**The density, volume per atom and formation energy of crystals that contain aluminium**

For this report I calculated the density, volume per atom and formation energy of 7 crystals that contain aluminium, using LDA in SIESTA, and the results are gathered in the table below. Unlike the other columns, the mean atomic mass comes straight from the formula rather than from the calculations.

| crystal | density (g/cm³) | volume per atom (Å³) | mean atomic mass (u) | formation energy (eV/atom) |
|---|---|---|---|---|
| TiAl3N4 (Pm-3m) | 4.5 | 8.50 | 23 | -1.8382 |
| Al5InN6 (R32) | 4.4 | 10.42 | 28 | -1.4703 |
| Al6AsN5 (P31m) | 3.6 | 11.68 | 26 | -1.5216 |
| Al3CoRu2 (Pmmm) | 7.7 | 12.37 | 57 | -0.6523 |
| AlB7P8 (Imm2) | 2.2 | 16.33 | 22 | 0.2094 |
| YAl3Ag2 (P6/mmm) | 5.9 | 18.15 | 64 | -0.3614 |
| AlGaTl2Te2Se2 (R3m) | 6.5 | 29.20 | 115 | -0.2424 |

The volume per atom ranges from 8.50 Å³ for TiAl3N4 up to 29.20 Å³ for AlGaTl2Te2Se2. In most cases a larger volume per atom goes with a higher formation energy. Al6AsN5 goes against this. Its volume per atom is larger than that of Al5InN6 (11.68 Å³ against 10.42 Å³), yet its formation energy is lower (-1.5216 eV/atom against -1.4703 eV/atom). Averaged over the 3 crystals that contain nitrogen, the volume per atom is 10.20 Å³, compared with 19.01 Å³ for the rest.